Crystals of three elements: effective hole mass and shear modulus

For each of 14 crystals of three elements, the table gives effective hole mass and shear modulus. The values come from calculations with GFN1-xTB, carried out in tblite 0.8.0.

```
crystal,structure,hole mass (mₑ),shear modulus (GPa)
B5P3N2,Imm2,0.36,181.72
B2PN,Ima2,0.38,170.89
Si2PbN4,Imma,1.74,129.44
Si4PbC5,R3m,1.48,113.56
Si2CN4,P2_1/m,1.97,109.67
TiSi4C5,P3m1,1.24,98.18
TiSi3C4,R3m,1.18,92.59
B6PN5,R32,0.71,73.88
B3PN2,R32,2.23,39.07
Si5Ge6Sn,C2,0.17,36.19
Cu3I2Br,Cm,1.04,15.55
Cu6BrCl5,P31m,2.61,12.26
WMo3Se12,P4,0.71,11.10
NaAg3I4,P-43m,0.73,6.88
```

Sorting the entries by shear modulus does not bring the effective hole mass into any clear order.